## Surface energy and mean nearest-neighbour distance of films with (010) faces

Table 1 lists the surface energy and mean nearest-neighbour distance of 11 films with (010) faces, calculated at the MACE-MPA-0 level with MACE.

```
crystal         crystal structure    film  surface energy (J/m²)  mean nearest-neighbour distance (Å)
KScBr4(010)                  Cmmm   5.3 Å                    0.0                                 2.77
Si4C(010)                    C2/m   5.2 Å                    1.0                                 1.97
LaTaO4(010)                  P2/c  11.3 Å                    0.6                                 2.00
Ba3Cd2As4(010)               C2/m   4.7 Å                    0.6                                 2.82
TiSi2(010)                   Fddd  10.2 Å                    2.0                                 2.53
KCSN(010)                    Pbcm  13.1 Å                    0.2                                 1.74
TiVO4(010)                   Cmmm   6.6 Å                    0.3                                 1.86
TiZnO3(010)                Pna2_1   7.6 Å                    1.0                                 1.89
HfTiSe4(010)               P2_1/m   7.7 Å                    0.3                                 2.48
WSiGe(010)                   Fmm2  14.0 Å                    1.5                                 2.58
SrS3(010)                    Aea2  12.1 Å                    0.3                                 2.31
```

Within this set, the surface energy shows no evident dependence on the mean nearest-neighbour distance. Of all entries, Ba3Cd2As4(010) has the largest mean nearest-neighbour distance (2.82 Å) and KCSN(010) the smallest (1.74 Å).